Covered here: 9 crystals that contain indium, each with its minimum optical phonon frequency, bulk modulus and formation energy as calculated by PBEsol in the unnamed plane-wave code.

<table>
<tr><th>crystal</th><th>structure</th><th>min. optical phonon at Γ (cm⁻¹)</th><th>bulk modulus (GPa)</th><th>formation energy (eV/atom)</th></tr>
<tr><td>ScAl2InO6</td><td>Cm</td><td>93</td><td>174.18</td><td>-2.75</td></tr>
<tr><td>GaInCu2O4</td><td>C2/m</td><td>95</td><td>148.62</td><td>-1.24</td></tr>
<tr><td>Zr3AlIn2</td><td>P4/mmm</td><td>78</td><td>106.29</td><td>-0.42</td></tr>
<tr><td>GaIn4P5</td><td>R3m</td><td>39</td><td>69.06</td><td>-0.23</td></tr>
<tr><td>AlGa2In2As5</td><td>I-4m2</td><td>46</td><td>63.67</td><td>-0.27</td></tr>
<tr><td>AlIn4As3P2</td><td>I-4m2</td><td>45</td><td>63.12</td><td>-0.24</td></tr>
<tr><td>In5As2P3</td><td>Imm2</td><td>46</td><td>62.04</td><td>-0.20</td></tr>
<tr><td>AlGaInSb3</td><td>P3m1</td><td>33</td><td>48.58</td><td>-0.09</td></tr>
<tr><td>BaIn2</td><td>P4/nmm</td><td>54</td><td>27.70</td><td>-0.49</td></tr>
</table>

- At -0.09 eV/atom, the formation energy of AlGaInSb3 is the highest listed. ScAl2InO6 sits at the other end with -2.75 eV/atom.
- In general, a higher minimum optical phonon frequency goes with a lower formation energy in this table.
- In5As2P3 and AlIn4As3P2 run against this tendency: In5As2P3 has the higher minimum optical phonon frequency of the two (46 cm⁻¹ against 45 cm⁻¹), yet its formation energy is higher (-0.20 eV/atom against -0.24 eV/atom).